### Comparing defect formation energy and maximum gap near the Fermi level across point defects in crystals that contain iodine

Below are 7 point defects in crystals that contain iodine. Their defect formation energy and maximum gap near the Fermi level come from calculations with PBE in CP2K 2026.2.

| crystal | crystal structure | defect | defect formation energy (eV) | max. gap near the Fermi level (eV) |
|---|---|---|---|---|
| AgI | I-4m2 | Ag vacancy, +3% biaxial strain in the (001) plane, cell of 31 atoms | 0.6 | 1.5 |
| CsI | CsCl type | Cu interstitial, cell of 33 atoms | 3.1 | 2.1 |
| Cs2HgPdI6 | I4/mmm | Hg-on-Pd antisite, cell of 40 atoms | 0.1 | 0.3 |
| CdHgAsI | R3m | I vacancy, cell of 27 atoms | 2.0 | 0.3 |
| Ag3IBr2 | P-3m1 | I vacancy, cell of 23 atoms | 2.4 | 0.5 |
| K2MnPI | Ima2 | K interstitial, cell of 31 atoms | 0.1 | 0.2 |
| TlI | rock salt | I vacancy, cell of 31 atoms | 2.7 | 1.7 |

In most cases, a higher defect formation energy goes with a larger maximum gap near the Fermi level. There may be exceptions. The trend does not hold for the I vacancy in CdHgAsI and the Ag vacancy in AgI. The I vacancy in CdHgAsI has a defect formation energy of 2.0 eV and the Ag vacancy in AgI one of 0.6 eV. Still, the maximum gap near the Fermi level of the I vacancy in CdHgAsI is smaller: 0.3 eV against 1.5 eV. The Cu interstitial in CsI has the largest maximum gap near the Fermi level in the table, at 2.1 eV. The K interstitial in K2MnPI has the smallest maximum gap near the Fermi level, at 0.2 eV.

All defects here are neutral. The energies assume that atoms are exchanged with the pure elements.